## Computed values of band gap and density for crystals of space group P6_222

The 9 crystals of space group P6_222 in the table below are compared by their band gap and density, which were computed with VASP at the PBE level.

| crystal | band gap (eV) | density (g/cm³) |
|---|---|---|
| TaSi2 | 0.0 | 9.0 |
| GaN | 1.2 | 6.5 |
| CdSe | 0.0 | 6.0 |
| InAs | 0.1 | 5.9 |
| GaP | 0.2 | 4.4 |
| SiC | 0.9 | 3.4 |
| B2Br | 0.0 | 3.4 |
| B | 0.0 | 2.7 |
| SiO2 | 5.5 | 2.4 |

In this table, the band gap and the density do not seem to be related in any clear way. The 3 crystals that contain silicon have a mean band gap of 2.1 eV, compared with 0.2 eV for the rest.